# Lattice parameter c and band gap of crystals of space group C222 that contain oxygen

For 13 crystals of space group C222 that contain oxygen, the lattice parameter c and band gap were calculated with PBE. The calculations were run in Quantum ESPRESSO 7.5, and the results are collected in the table below.

| crystal | c (Å) | band gap (eV) |
|---|---|---|
| HfNb2O6 | 6.9709 | 0.0 |
| HfNbGe2O8 | 5.5044 | 0.0 |
| HfV2O6 | 6.4112 | 0.0 |
| Ti3WO8 | 5.4748 | 0.0 |
| Ti3VO8 | 5.3612 | 0.0 |
| ZrHfTi2O8 | 5.5419 | 2.2 |
| TiSn2O6 | 6.5195 | 2.8 |
| ZrHf2TiO8 | 5.5993 | 3.0 |
| Ti2SnO6 | 6.4422 | 3.5 |
| TiSi2O6 | 5.8546 | 4.1 |
| ZrSi3O8 | 5.1857 | 4.3 |
| HfSi2O6 | 6.0250 | 4.9 |
| ZrSi2O6 | 6.0404 | 5.1 |

No clear trend connects the lattice parameter c with the band gap here. The 4 crystals that contain silicon have a mean band gap of 4.6 eV. For the others, the mean is 1.3 eV. In the sequence TiSi2O6 4.1 eV, ZrSi2O6 5.1 eV, HfSi2O6 4.9 eV, the band gap does not change monotonically.